For 10 crystals of space group P-3m1 that contain phosphorus we have calculated the Young's modulus, Debye temperature and lattice parameter a with PET-OMAD-S, using UPET, and the results are collected in the following table.

```
crystal,Young's modulus (GPa),elastic Debye temperature (K),a (Å)
V4AsPC2,334,688.37,3.053
Ti3Mo3P4C2,300,618.85,3.113
TaNb2P3,138,335.05,3.570
Al3AsP2,119,463.95,3.583
CaZn2P2,111,407.18,3.985
SrZn2P2,110,376.75,4.045
CaCd2P2,88,312.77,4.249
BaCd2P2,81,269.58,4.375
Mg3P2,73,430.21,4.137
In6Sb5P,46,175.03,4.108
```

The table suggests that the Young's modulus generally follows the Debye temperature: crystals whose Debye temperature is higher mostly have a Young's modulus that is higher too. Mg3P2 is one case that doesn't fit. Its Debye temperature of 430.21 K is higher than the 335.05 K of TaNb2P3. Its Young's modulus of 73 GPa is lower than the 138 GPa of TaNb2P3. In the table, V4AsPC2 has the highest Debye temperature and In6Sb5P the lowest, with values of 688.37 K and 175.03 K respectively.